## Calculated densities for a set of crystals of space group R3m that contain carbon

The following table summarizes calculated densities for 16 crystals of space group R3m that contain carbon. The calculations employed r2SCAN as implemented in VASP 6.6.1. Unlike the other columns, the mean atomic mass is determined by the formula alone and not by the calculations.

```
crystal     density (g/cm³)  mean atomic mass (u)
Nb2Si3C5                4.6                  33.0
TiNbSiC                 5.5                  45.2
Sc2SeC                  3.5                  45.2
ZrVSiC                  5.4                  45.6
Ta2Si3C5                6.8                  50.6
Ta2Nb3V2C7              9.3                  59.0
Si8Sn5C                 4.2                  59.3
HfTiCO                  9.5                  63.6
HfTiSiC                 7.7                  66.6
TaVMoC2                10.2                  70.4
GeSn5C4                 6.4                  71.4
HfMoCN                 11.2                  75.1
Ta5V2SiC6              11.5                  79.1
NbWSiC                  9.6                  79.2
Ta3NbC3                12.8                  96.0
HfTa2WC4               14.3                  96.5
```

The density ranges from 3.5 g/cm³ for Sc2SeC to 14.3 g/cm³ for HfTa2WC4. With some exceptions, the crystals with a higher mean atomic mass also show a higher density.

This tendency is not without exceptions. Although Si8Sn5C has the higher mean atomic mass (59.3 u against 45.2 u for TiNbSiC), its density of 4.2 g/cm³ is lower than that of TiNbSiC, 5.5 g/cm³. Although the atoms of Si8Sn5C are heavier, it is the less dense of the two because they occupy more space, with a volume per atom of 23.6 Å³ compared with 13.6 Å³ for TiNbSiC. Although Ta2Nb3V2C7 and Si8Sn5C have nearly the same mean atomic mass (59.0 u and 59.3 u), their density differs clearly, at 9.3 g/cm³ and 4.2 g/cm³.